### Calculated bulk modulus, Debye temperature and longitudinal speed of sound of crystals that contain arsenic

This table holds calculated bulk modulus, Debye temperature and longitudinal speed of sound for 12 crystals that contain arsenic. I ran the calculations in MACE at the MACE-MPA-0 level.

| crystal | structure | bulk modulus (GPa) | elastic Debye temperature (K) | longitudinal speed of sound (km/s) |
|---|---|---|---|---|
| LiCrAsI | P3m1 | 35 | 210.52 | 3.380 |
| In4Sb3As | P-43m | 43 | 185.68 | 3.513 |
| Ga6Sb5As | Cm | 49 | 238.99 | 3.973 |
| Cd3AsP | Cmme | 49 | 188.05 | 3.511 |
| CdGeAs2 | I-42d | 54 | 214.06 | 3.884 |
| Cd2GeSnAsP3 | Pc | 55 | 222.45 | 4.094 |
| GaIn2AsP2 | P3m1 | 63 | 271.37 | 4.595 |
| InBAsP | Pmn2_1 | 64 | 295.65 | 4.560 |
| BaSrAs4O12 | P2/m | 104 | 455.06 | 5.966 |
| Al3Ga2AsN4 | Imm2 | 139 | 540.09 | 7.129 |
| ZnCo2As | Heusler | 172 | 275.45 | 4.924 |
| B6AsP2N3 | P31m | 200 | 796.19 | 9.444 |

The bulk modulus of B6AsP2N3, 200 GPa, is the highest in the table, and that of LiCrAsI, 35 GPa, is the lowest. The longitudinal speed of sound tends to grow with the bulk modulus, with some exceptions. One deviation concerns Cd3AsP and In4Sb3As: with 49 GPa against 43 GPa, Cd3AsP has the higher bulk modulus, yet its longitudinal speed of sound, 3.511 km/s, is lower than the 3.513 km/s of In4Sb3As.